We ran LDA calculations in GPAW 26.7.0 on 13 crystals of three elements, and what you see in the table are the resulting effective electron mass and effective hole mass. The structures weren't relaxed again. They had been relaxed with PBEsol before. The mean atomic mass is set by the formula alone, and the calculations don't enter into it.

| crystal | structure | mean atomic mass (u) | electron mass (mₑ) | hole mass (mₑ) |
|---|---|---|---|---|
| MgWO4 | I4_1/amd | 45.36 | 1.588 | 3.09 |
| Cs2PtCl6 | Fm-3m | 74.84 | 0.784 | 3.23 |
| Au8SO3 | P-42m | 137.98 | 0.609 | 0.67 |
| NaCaSb | P4/nmm | 61.61 | 0.433 | 1.80 |
| Si3SnO8 | C2/m | 27.58 | 0.380 | 1.32 |
| HfGeO4 | Cmmm | 52.52 | 0.339 | 1.65 |
| Al8As5P3 | Pm | 42.71 | 0.313 | 0.28 |
| GaBP2 | R3m | 35.62 | 0.312 | 0.26 |
| SnSiO4 | I4_1md | 35.13 | 0.282 | 1.38 |
| ScInN2 | R3m | 46.95 | 0.205 | 0.92 |
| CaZn2As2 | P-3m1 | 64.14 | 0.193 | 0.14 |
| Na2ZnSe2 | Ibam | 53.86 | 0.167 | 0.48 |
| MgCdSe2 | P3m1 | 73.66 | 0.109 | 0.31 |

There's a tendency here. Where the effective electron mass is larger, the effective hole mass is usually larger as well. If you compare Au8SO3 with HfGeO4, it goes against the trend. Au8SO3 has the larger effective electron mass (0.609 mₑ against 0.339 mₑ), and still its effective hole mass (0.67 mₑ) is smaller than that of HfGeO4 (1.65 mₑ). Among these crystals, MgWO4 has the largest effective electron mass, 1.588 mₑ, while MgCdSe2 has the smallest, 0.109 mₑ.